Table: formation energy and mean nearest-neighbour distance of crystals that contain hafnium

Using VASP 6.6.1 at the PBE+D3(BJ) level, we calculated the formation energy and mean nearest-neighbour distance of 7 crystals that contain hafnium. The values are listed below.

```
crystal       structure  formation energy (eV/atom)  mean nearest-neighbour distance (Å)
HfSn3Se3S5           Pm                     −0.7151                                 2.60
HfSnSeS3             Cm                     −0.9918                                 2.57
ZrHf3Te4SeS3         Cm                     −1.1992                                 2.66
ZrHfTiSe6          P3m1                     −1.2474                                 2.63
Hf3Se2S4           C2/m                     −1.5732                                 2.56
ZrHf2S6           P-31m                     −1.6850                                 2.54
HfCl3          P6_3/mcm                     −1.8058                                 2.52
```

The formation energy and the mean nearest-neighbour distance broadly move together. A crystal with a higher formation energy will usually have a larger mean nearest-neighbour distance, though not always. The trend does not hold everywhere. Compare HfSn3Se3S5 and ZrHf3Te4SeS3, with a formation energy of −0.7151 eV/atom and −1.1992 eV/atom respectively. Although HfSn3Se3S5 has the higher formation energy, its mean nearest-neighbour distance of 2.60 Å is smaller than the 2.66 Å found for ZrHf3Te4SeS3. HfSn3Se3S5 has the highest formation energy in the table, at −0.7151 eV/atom, whereas the lowest formation energy belongs to HfCl3, at −1.8058 eV/atom.

Not all of these crystals are necessarily obtainable in practice. Some exist only on paper, and calculations like these cannot settle the question.